# Values of effective electron mass and band gap for crystals that contain aluminium

The following table covers 8 crystals that contain aluminium. It shows their calculated effective electron mass and band gap, obtained with LDA in SIESTA. A different method, PBEsol, was used to relax the structures first. Unlike the other columns, the mean atomic mass was not computed. It is simply read off from the formula.

| crystal | structure | mean atomic mass (u) | electron mass (mₑ) | band gap (eV) |
|---|---|---|---|---|
| Al4SiO8 | C2/m | 20 | 0.4 | 4.45 |
| Al4SbAsP2 | Pmm2 | 46 | 0.3 | 0.43 |
| Al5GaN6 | P31m | 24 | 0.3 | 3.97 |
| AlBP2 | P-4m2 | 25 | 0.4 | 0.55 |
| ScAl2N3 | I-4m2 | 23 | 0.5 | 2.33 |
| AlInSn2O6 | R3 | 48 | 1.5 | 1.08 |
| Al2AsP | R3m | 40 | 0.3 | 1.29 |
| Al4GaSb5 | R3m | 79 | 0.1 | 0.60 |

On the whole, a larger band gap goes with a lower mean atomic mass in this table. A few crystals may not follow this. AlInSn2O6 and AlBP2 go against this tendency. AlInSn2O6 has the larger band gap of the two (1.08 eV and 0.55 eV), but its mean atomic mass of 48 u is higher than that of AlBP2, which is 25 u. The largest band gap in this set belongs to Al4SiO8, and the smallest band gap belongs to Al4SbAsP2. Their values are 4.45 eV and 0.43 eV.